**Density and volume per atom of crystals with the zinc-blende structure**

I calculated density and volume per atom for 6 crystals with the zinc-blende structure with r2SCAN, using the unnamed plane-wave code. The results are collected in the table below.

\begin{tabular}{lrr}
\hline
crystal & density (g/cm³) & volume per atom (Å³) \\
\hline
RuSe & 7.3 & 20.40 \\
BeSe & 4.2 & 17.19 \\
IrBi & 11.9 & 28.04 \\
SnSe & 4.3 & 38.09 \\
TiH & 4.0 & 10.13 \\
FeSi & 3.7 & 18.95 \\
\hline
\end{tabular}

As a rule, the density is higher where the volume per atom is larger, though not in every case. This does not hold for SnSe and RuSe. Although SnSe has the larger volume per atom (38.09 Å³ against 20.40 Å³), its density of 4.3 g/cm³ is lower than that of RuSe, 7.3 g/cm³. Density is the mean atomic mass divided by the volume per atom. With the mass in u and the volume in Å³, I multiply the quotient by 1.6605 to obtain g/cm³. The largest value of volume per atom in this set, 38.09 Å³, is that of SnSe. The smallest, 10.13 Å³, is that of TiH.